## Minimum direct gaps of crystals of space group P3m1

For 13 crystals of space group P3m1, minimum direct gaps were calculated with HSE06@PBE, using GPAW 26.7.0. The table gives the results. Structures come from an earlier relaxation with PBEsol. Mean atomic masses come from the formulas, not from the calculations. These results say nothing about whether each crystal can be made. A few exist only on paper.

| crystal | minimum direct gap (eV) | mean atomic mass (u) |
|---|---|---|
| MgCdHgSe3 | 1.091 | 95.70 |
| NaAsTeSe | 0.923 | 76.12 |
| AlGa4InAs6 | 0.990 | 72.52 |
| Si3GeO8 | 6.656 | 23.74 |
| Cd3HgSeS3 | 1.318 | 89.12 |
| AuSbO2 | 2.321 | 87.68 |
| Y3AlN4 | 3.126 | 43.72 |
| Al4GaBN6 | 4.811 | 22.71 |
| BaZrS3 | 2.538 | 64.95 |
| Al2SbP | 0.889 | 51.67 |
| Cd6Te5Se | 1.161 | 115.95 |
| YAl7N8 | 3.946 | 24.36 |
| Mg8Se3S5 | 3.629 | 36.98 |

Sorting by mean atomic mass brings out an inverse trend. A higher mean atomic mass generally means a smaller minimum direct gap. Against the trend, Cd3HgSeS3 has a higher mean atomic mass than Al2SbP, 89.12 u against 51.67 u, and a minimum direct gap that is larger, 1.318 eV against 0.889 eV. The same break shows for Cd6Te5Se against NaAsTeSe. With the higher mean atomic mass, 115.95 u against 76.12 u, Cd6Te5Se still has a minimum direct gap that is larger, 1.161 eV against 0.923 eV.